Survey of maximum atomic spin moment and ionisation energy across single layers

This section reports calculated maximum atomic spin moment and ionisation energy for 11 single layers. All values come from PBE+D3(BJ) calculations carried out in GPAW 26.7.0.

| crystal | max. spin moment of an atom (μB) | ionisation energy (eV) |
|---|---|---|
| MnC2O6 | 2.863 | 8.391 |
| Mn2CrO6 | 2.784 | 7.235 |
| TiNiCl6 | 1.452 | 6.933 |
| CuH2SO5 | 0.639 | 6.839 |
| NiCl2 | 1.481 | 6.542 |
| CuSiO3 | 0.615 | 6.312 |
| NiBr2 | 1.408 | 5.914 |
| NiI2 | 1.275 | 5.114 |
| CrSiTe3 | 2.829 | 4.840 |
| TiIrBr6 | 0.750 | 4.818 |
| MnBi2Te4 | 4.069 | 4.642 |

Of the crystals listed, MnBi2Te4 has the largest maximum atomic spin moment, at 4.069 μB, and CuSiO3 the smallest maximum atomic spin moment, at 0.615 μB. The maximum atomic spin moment and the ionisation energy do not appear to be related in any consistent way here.